Each row of the table is one of 10 crystals of space group C2/m. The volume per atom, effective electron mass and band gap are given for each. The calculations used PBEsol and were run in VASP. A known pattern: band gaps from PBEsol are mostly smaller than measured.

```json
[
  {"crystal": "KCu3S2", "volume per atom (Å³)": 17.21, "electron mass (mₑ)": 0.228, "band gap (eV)": 0.5},
  {"crystal": "Sc6GaInN8", "volume per atom (Å³)": 11.20, "electron mass (mₑ)": 0.268, "band gap (eV)": 0.5},
  {"crystal": "Mg3ZnW4N8", "volume per atom (Å³)": 9.68, "electron mass (mₑ)": 0.696, "band gap (eV)": 0.6},
  {"crystal": "K4AgAuSb2", "volume per atom (Å³)": 32.88, "electron mass (mₑ)": 0.319, "band gap (eV)": 1.0},
  {"crystal": "ScAl2Ag3O6", "volume per atom (Å³)": 11.75, "electron mass (mₑ)": 0.510, "band gap (eV)": 1.7},
  {"crystal": "Li2NbBiO6", "volume per atom (Å³)": 12.76, "electron mass (mₑ)": 0.673, "band gap (eV)": 1.8},
  {"crystal": "HfSiGe2O8", "volume per atom (Å³)": 9.69, "electron mass (mₑ)": 0.345, "band gap (eV)": 2.4},
  {"crystal": "Mg6CdHgF16", "volume per atom (Å³)": 12.10, "electron mass (mₑ)": 0.897, "band gap (eV)": 3.3},
  {"crystal": "La4Y2O9", "volume per atom (Å³)": 15.00, "electron mass (mₑ)": 1.218, "band gap (eV)": 3.7},
  {"crystal": "K2WO4", "volume per atom (Å³)": 18.23, "electron mass (mₑ)": 0.579, "band gap (eV)": 4.5}
]
```

- The band gap and the effective electron mass tend to rise together in this table. A crystal with a larger band gap will most often have a larger effective electron mass. A few may break the pattern.
- Here is a case that breaks the rule. HfSiGe2O8 has a band gap of 2.4 eV, Mg3ZnW4N8 one of 0.6 eV. So the band gap is larger for HfSiGe2O8. Its effective electron mass is 0.345 mₑ, though, and that is smaller than 0.696 mₑ for Mg3ZnW4N8.
- The mean band gap is 2.8 eV for the 5 crystals that contain oxygen. It is 1.2 eV for the others in the table.